# Volume per atom, elastic constant C12 and shear modulus of crystals that contain sulfur

The table lists the volume per atom, elastic constant C12 and shear modulus of 9 crystals that contain sulfur, as calculated with MACE-MPA-0+D3(BJ) in MACE.

| crystal | structure | volume per atom (Å³) | C12 (GPa) | shear modulus (GPa) |
|---|---|---|---|---|
| TiSn2SeS5 | P3m1 | 21.7 | 41 | 22.8 |
| Zr2Hf3S10 | P-3m1 | 21.8 | 33 | 24.7 |
| SnS2 | P4_2/nmc | 25.1 | 12 | 13.1 |
| BaTiSO2 | P4/mmm | 16.0 | 139 | 67.5 |
| BaSrSO | P4/mmm | 24.7 | 48 | 32.1 |
| GaCu2BS4 | I-4 | 16.0 | 81 | 40.0 |
| SiSeS | P3m1 | 19.5 | 57 | 21.7 |
| Sn2SeS3 | R-3m | 23.5 | 27 | 28.1 |
| SnS2 | CdI2 type | 22.2 | 48 | 26.0 |

As a rule, crystals whose elastic constant C12 is higher have a smaller volume per atom. One departure is seen for BaSrSO, whose elastic constant C12 of 48 GPa is higher than the 33 GPa of Zr2Hf3S10, while its volume per atom of 24.7 Å³ is larger than the 21.8 Å³ of Zr2Hf3S10.

A mean elastic constant C12 of 32 GPa is found for the 4 crystals that contain tin. The others average 72 GPa. With 139 GPa, the elastic constant C12 of BaTiSO2 is the highest in the table. That of SnS2 (P4_2/nmc), 12 GPa, is the lowest.

It cannot be concluded from these calculations that all of the crystals can be made. Some exist only on paper.